**Band gap and volume per atom of crystals that contain zinc, computed values**

For 9 crystals that contain zinc, the band gap and volume per atom given here were obtained from PBEsol calculations carried out with the unnamed plane-wave code. The mean atomic mass is fixed by the formula of each crystal and is therefore not a calculated quantity.

| crystal | structure | band gap (eV) | mean atomic mass (u) | volume per atom (Å³) |
|---|---|---|---|---|
| MgZnO2 | Cmmm | 1.948 | 30.4 | 12.4 |
| ZnSnF6 | R-3 | 3.753 | 37.3 | 13.7 |
| ZnCu3O4 | Pmmm | 0.000 | 40.0 | 9.3 |
| Zn2Cd3Sn3O8 | C2 | 0.749 | 59.5 | 14.9 |
| Zn3As2 | Pn-3m | 0.000 | 69.2 | 19.9 |
| Zn2Cd2TeS3 | Pm | 0.655 | 72.4 | 23.9 |
| ZnCu6Bi | P-6m2 | 0.000 | 82.0 | 13.6 |
| Zn3CdAg3Sn | Pmm2 | 0.000 | 93.9 | 17.8 |
| ZnCdSi2Bi4 | I-4 | 0.000 | 133.7 | 31.6 |

Among the entries, ZnCdSi2Bi4 has the largest volume per atom at 31.6 Å³, while ZnCu3O4 has the smallest, at 9.3 Å³. The volume per atom and the mean atomic mass tend to rise together: where the volume per atom is larger, the mean atomic mass is mostly higher too. This is not without exceptions. Zn2Cd3Sn3O8, whose volume per atom of 14.9 Å³ is larger than that of ZnCu6Bi (13.6 Å³), has a mean atomic mass of 59.5 u, which is lower than the 82.0 u of ZnCu6Bi. A mean volume per atom of 22.1 Å³ is found for the 4 crystals that contain cadmium, against 13.8 Å³ for all other entries. Band gaps calculated with PBEsol are usually smaller than measured ones.